Calculated effective electron masses, crystals that contain aluminium

I computed effective electron masses for 16 crystals that contain aluminium with PBE, using SIESTA 5.4.2. The results are in the table. The mean atomic mass is not a calculated result. It follows from the formula.

| crystal | structure | electron mass (mₑ) | mean atomic mass (u) |
|---|---|---|---|
| AlCuC2O6 | R-3 | 1.189 | 21 |
| LaAl2BO6 | R32 | 0.445 | 30 |
| Sc4Al2InN7 | Cm | 0.464 | 32 |
| SrZrAl2O6 | R32 | 1.892 | 33 |
| ZnAl2Ga2CdO8 | C2/m | 0.253 | 36 |
| LaMgAlO4 | I4mm | 0.343 | 36 |
| LaYAl2O6 | P-3m1 | 0.402 | 38 |
| AlGa2As3N6 | Cm | 0.415 | 40 |
| TaNbAl2N4O2 | P1 | 3.057 | 42 |
| Al4Bi2O9 | Pbam | 0.583 | 45 |
| AlGa3P4 | R3m | 0.426 | 45 |
| ScAlGa6In4N12 | Cm | 0.114 | 47 |
| AlGaIn2N4 | Pm | 0.103 | 48 |
| YAlAsP | R3m | 0.171 | 55 |
| AlCuSe2 | I-42d | 0.124 | 62 |
| Al4Sb3As | Cm | 0.102 | 69 |

Where the effective electron mass is larger, the mean atomic mass is mostly lower. TaNbAl2N4O2 and LaAl2BO6 go against this. TaNbAl2N4O2 has the larger effective electron mass (3.057 mₑ against 0.445 mₑ), yet its mean atomic mass is higher: 42 u against 30 u. A further case is Al4Bi2O9 and ZnAl2Ga2CdO8. Al4Bi2O9 has a larger effective electron mass than ZnAl2Ga2CdO8 (0.583 mₑ vs. 0.253 mₑ), while its mean atomic mass is higher (45 u vs. 36 u). Crystals that contain oxygen (8 of them) show a mean effective electron mass of 1.020 mₑ. The others show 0.240 mₑ. TaNbAl2N4O2 has the largest effective electron mass in the table, 3.057 mₑ. Al4Sb3As has the smallest, 0.102 mₑ.